## Results for crystals that contain tantalum: density and volume per atom

We calculated the density and volume per atom of 7 crystals that contain tantalum with r2SCAN+SOC, using the unnamed code, and collected the results in this table. The mean atomic mass column comes straight from the chemical formula, not from the calculations.

```
crystal           density (g/cm³)  volume per atom (Å³)  mean atomic mass (u)
Ta3Mo3C4N2 (P2)            11.745                  10.7                  75.6
Ta2V2CN (P3m1)             11.139                  12.2                  81.6
Ta2NbRuN4 (Pmm2)           11.879                  10.7                  76.5
TaNb5N6 (P-6m2)             9.485                  10.6                  60.8
TaRu (Cmmm)                14.894                  15.7                 141.0
TaC (P-62m)                13.234                  12.1                  96.5
TaNb (R-3m)                12.286                  18.5                 136.9
```

Crystals with a higher mean atomic mass tend to have a larger volume per atom as well. Compare TaRu with TaNb. Although the mean atomic mass of TaRu is higher (141.0 u against 136.9 u), its volume per atom is smaller, at 15.7 Å³ against 18.5 Å³.

Among these, TaNb has the largest volume per atom (18.5 Å³) and TaNb5N6 has the smallest volume per atom (10.6 Å³). For the 4 crystals that contain nitrogen, the mean volume per atom comes to 11.0 Å³. The remaining crystals average 15.4 Å³.